Below are 12 crystals that contain nickel with their volume per atom, net spin moment per atom and degree of spin polarisation near the Fermi level. All values were calculated in VASP 6.6.1 at the PBEsol level.

| crystal | structure | volume per atom (Å³) | net moment per atom (μB) | degree of spin polarisation (%) |
|---|---|---|---|---|
| Al4CoNiIr2 | P4/mmm | 12.6 | 0.042 | 16.77 |
| NiCl3 | R-3c | 18.5 | 0.186 | 2.75 |
| ZnCo3NiCu3 | P-6m2 | 11.0 | 0.614 | 54.08 |
| Co2NiCu | R3m | 10.6 | 0.902 | 60.07 |
| MnNi6Pt | Pmm2 | 11.3 | 0.916 | 54.62 |
| Co3Ni4Cu | P3m1 | 10.5 | 0.936 | 71.40 |
| MnFeNi5Pt | Immm | 11.4 | 1.201 | 31.91 |
| FeCo3Ni3Pt | Pmm2 | 11.2 | 1.254 | 67.01 |
| Co3Ni | P2/m | 10.3 | 1.366 | 63.74 |
| FeCoNi2 | Cmmm | 10.6 | 1.397 | 60.27 |
| Fe3NiPtRu | P4mm | 12.3 | 1.547 | 27.78 |
| Fe6NiPd | P4/mmm | 11.7 | 2.098 | 61.41 |

Of all entries, NiCl3 shows the largest volume per atom (18.5 Å³) and Co3Ni the smallest (10.3 Å³). Where the volume per atom is larger, the degree of spin polarisation near the Fermi level tends to be lower.

Compare Fe6NiPd with ZnCo3NiCu3: Fe6NiPd has the larger volume per atom (11.7 Å³ against 11.0 Å³) but the higher degree of spin polarisation near the Fermi level (61.41 % against 54.08 %). A further case: volume per atom is 11.2 Å³ for FeCo3Ni3Pt and 10.6 Å³ for Co2NiCu, so FeCo3Ni3Pt has the larger volume per atom. Even so, the degree of spin polarisation near the Fermi level of FeCo3Ni3Pt (67.01 %) is higher than that of Co2NiCu (60.07 %). Mean volume per atom: 11.0 Å³ for the 7 crystals that contain cobalt, 13.0 Å³ for the rest.